### Data set: volume per atom and density of crystals that contain germanium

We calculate the volume per atom and density of 15 crystals that contain germanium with MACE-MPA-0, running MACE, and collect the results in this table. The mean atomic mass column needs only the formula of each crystal, not a calculation.

| crystal | volume per atom (Å³) | mean atomic mass (u) | density (g/cm³) |
|---|---|---|---|
| Ti3GeO8 (P3m1) | 23.9 | 28.7 | 2.0 |
| Si5Ge2 (Cm) | 21.2 | 40.8 | 3.2 |
| Si5Ge3 (Cm) | 22.3 | 44.8 | 3.3 |
| Si3Ge2 (Cm) | 21.4 | 45.9 | 3.6 |
| SiGe2 (Pmn2_1) | 22.2 | 57.8 | 4.3 |
| BaGe3SnO9 (P-6c2) | 15.8 | 44.1 | 4.6 |
| SiGe7 (Cm) | 23.1 | 67.1 | 4.8 |
| Si3Ge3Sn4 (Imm2) | 26.8 | 77.7 | 4.8 |
| Zr2SiGeO8 (Pm) | 11.0 | 34.3 | 5.2 |
| GeAs (P4/mmm) | 20.0 | 73.8 | 6.1 |
| Co3PdSi2Ge2 (Pm) | 13.2 | 60.6 | 7.6 |
| Li2AuGe (F-43m) | 15.3 | 70.9 | 7.7 |
| Mn2CoGe (F-43m) | 11.9 | 60.4 | 8.4 |
| Ni3RuSiGe (Pmn2_1) | 12.0 | 63.0 | 8.7 |
| Ta2NbGe6 (C222) | 16.2 | 99.0 | 10.1 |

At 26.8 Å³, the volume per atom of Si3Ge3Sn4 is the largest in the table. Zr2SiGeO8 sits at the other end with 11.0 Å³. The volume per atom and the density tend to move in opposite directions: a larger volume per atom usually comes with a lower density.

Ta2NbGe6 breaks the pattern relative to Zr2SiGeO8. Its volume per atom is larger (16.2 Å³ against 11.0 Å³), while its density is higher (10.1 g/cm³ against 5.2 g/cm³). The larger volume per atom of Ta2NbGe6 would lower its density, but its atoms average 99.0 u, while those of Zr2SiGeO8 average 34.3 u. That difference in mass makes Ta2NbGe6 the denser crystal. The volume per atom of Si3Ge3Sn4 (26.8 Å³) is larger than that of Si5Ge2 (21.2 Å³), and still the density of Si3Ge3Sn4, 4.8 g/cm³, is higher than the 3.2 g/cm³ of Si5Ge2. This pair also runs against the tendency. Si3Ge3Sn4 is denser than Si5Ge2 despite taking more volume per atom. The reason is the mean atomic mass, 77.7 u for Si3Ge3Sn4 against 40.8 u for Si5Ge2.